## Table: outward shift of the neighbours and maximum shift of a host atom of gallium vacancies

The table lists outward shift of the neighbours and maximum shift of a host atom for 11 gallium vacancies, calculated with PET-MAD-S 1.6 in UPET.

| crystal | crystal structure | defect | mean outward shift of neighbours (Å) | max. shift of a host atom (Å) |
|---|---|---|---|---|
| Al2Ga4Sb3P3 | P-4m2 | Ga vacancy (site 2 of 2), cell of 23 atoms | -0.325 | 0.827 |
| Ga6Bi5Sb | Pmm2 | Ga vacancy (site 2 of 4), cell of 23 atoms | -0.285 | 0.370 |
| AlGaInSb3 | P3m1 | Ga vacancy, cell of 23 atoms | -0.221 | 0.285 |
| Li3Ga2 | R-3m | Ga vacancy, cell of 34 atoms | -0.145 | 2.202 |
| Al2Ga4As3P3 | Cm | Ga vacancy (site 1 of 4), cell of 35 atoms | -0.142 | 0.162 |
| Ga3AlAs4 | Pm | Ga vacancy (site 5 of 6), cell of 31 atoms | -0.139 | 0.188 |
| GaCu2BSe4 | I-4 | Ga vacancy, cell of 31 atoms | -0.130 | 0.147 |
| YGa3 | Cu3Au type | Ga vacancy, cell of 31 atoms | -0.051 | 0.091 |
| Al2Ga2PN3 | P3m1 | Ga vacancy (4-fold site), cell of 31 atoms | 0.136 | 0.217 |
| Ga2PN | R3m | Ga vacancy (next to 3 N and 1 P), cell of 27 atoms | 0.249 | 0.437 |
| AlGa3As2N2 | Cmm2 | Ga vacancy (site 2 of 2), cell of 31 atoms | 0.331 | 0.530 |

The maximum shift of a host atom spans 0.091 Å (the Ga vacancy in YGa3) to 2.202 Å (the Ga vacancy in Li3Ga2). This table shows no consistent relation between the maximum shift of a host atom and the outward shift of the neighbours.